For 13 crystals that contain strontium, the table gives elastic constant C44 and bulk modulus. Everything in it was computed with MACE-MPA-0 in MACE 0.3.16.

| crystal | C44 (GPa) | bulk modulus (GPa) |
|---|---|---|
| Cs5Sr2As3 (I4/mmm) | 9.5 | 17.4 |
| SrHfAl2O6 (P-3m1) | 97.7 | 149.8 |
| SrZrAg2Sn2 (R3m) | 21.1 | 64.2 |
| Sr2CrMoO8 (I-4m2) | 18.3 | 54.5 |
| Sr2MgBiO6 (Fm-3m) | 46.1 | 99.0 |
| SrCuN (P6_3/mmc) | 43.0 | 79.1 |
| BaSrH4 (P4/mmm) | 24.0 | 31.8 |
| Sr2MgReO6 (Fm-3m) | 69.1 | 125.8 |
| Sr2Li2Mg2O5 (P-3m1) | 75.1 | 99.8 |
| SrSi2 (CdI2 type) | 48.4 | 65.4 |
| Ba4SrO5 (I4/m) | 35.0 | 65.9 |
| Sr2LiReO6 (Fm-3m) | 62.2 | 93.3 |
| SrLiSn (P6_3/mmc) | 15.4 | 23.2 |

The highest elastic constant C44 here belongs to SrHfAl2O6, at 97.7 GPa. The lowest elastic constant C44 belongs to Cs5Sr2As3, at 9.5 GPa. As a rule, a higher bulk modulus goes along with a higher elastic constant C44 in this table, though it doesn't hold for every pair.

It doesn't hold for SrCuN and SrSi2. With 79.1 GPa against 65.4 GPa, SrCuN has the higher bulk modulus of the two, yet its elastic constant C44 (43.0 GPa) is lower than that of SrSi2 (48.4 GPa). For the 7 crystals that contain oxygen, the mean elastic constant C44 is 57.6 GPa. For all the others it is 26.9 GPa.